VASP calculations with PBE+U supplied the volume per atom and net spin moment per atom of the 8 crystals of space group P2_1 tabulated below. The mean atomic mass is not a calculated result. It follows from the chemical formula.

| crystal | volume per atom (Å³) | mean atomic mass (u) | net moment per atom (μB) |
|---|---|---|---|
| Ca3TiCo2O8 | 12.12 | 30 | 0.000 |
| Ca2Al3CoO8 | 13.42 | 25 | 0.000 |
| CrFe2Pb3O8 | 13.76 | 65 | 0.859 |
| MnI3O9 | 15.80 | 45 | 0.308 |
| Ca2Mn2SiO7 | 13.00 | 28 | 0.000 |
| MnWBi3O9 | 13.98 | 72 | 0.286 |
| SrGdFe4O7 | 14.15 | 45 | 0.615 |
| Fe2BiSb2O7 | 13.93 | 56 | 0.083 |

A mean net spin moment per atom of 0.000 μB holds for the 3 crystals that contain calcium. For the remaining crystals it is 0.430 μB. In most cases, a crystal whose net spin moment per atom is larger also has a larger volume per atom. CrFe2Pb3O8 runs against this tendency: its net spin moment per atom of 0.859 μB is larger than that of MnI3O9 (0.308 μB), yet its volume per atom, 13.76 Å³, is smaller than the 15.80 Å³ of MnI3O9.